Listed below are the band gaps of 16 crystals that contain oxygen, as calculated using PBEsol+D3(BJ) and the Quantum ESPRESSO code. Prior to these calculations, the geometries were relaxed with r2SCAN. The values of the mean atomic mass derive from the formula of each crystal, not from the calculations.

```
crystal    structure  band gap (eV)  mean atomic mass (u)
Sr3Cu2O5        Immm           0.00                  47.0
Sr3Cd2O5        Immm           0.00                  56.8
SrPbO3        I4/mcm           0.20                  68.6
CaPbO3        I4/mcm           0.22                  59.1
In4CO4        Cmc2_1           1.08                  59.5
Mg2ZnCdO4       Pmm2           1.24                  36.3
SrBi2O6        P-31m           1.25                  66.8
GeO2          rutile           1.69                  34.9
GeO2            Pbcn           2.03                  34.9
Ba2GeO4       I4/mmm           2.50                  58.8
Ga4CO4        Cmc2_1           2.73                  39.4
Mg5ZnO6         Cmmm           2.82                  23.6
SiGeO4          Pnc2           3.44                  27.5
Al4CO4        Cmc2_1           3.82                  20.4
Na4SeSO8        F222           3.92                  23.6
SiO2        P4_12_12           5.69                  20.0
```

Down the group, the band gap decreases at each step: Al4CO4 3.82 eV, Ga4CO4 2.73 eV, In4CO4 1.08 eV. The band gap tends to be smaller where the mean atomic mass is higher, although the trend is not strict.

One departure from the trend involves SrBi2O6 and Sr3Cu2O5: SrBi2O6 has the higher mean atomic mass of the two (66.8 u versus 47.0 u) but the larger band gap (1.25 eV versus 0.00 eV). The mean atomic mass of CaPbO3 (59.1 u) is close to that of Ba2GeO4 (58.8 u), whereas the band gap is clearly different, 0.22 eV against 2.50 eV. Band gaps calculated with PBEsol+D3(BJ) are usually smaller than measured ones.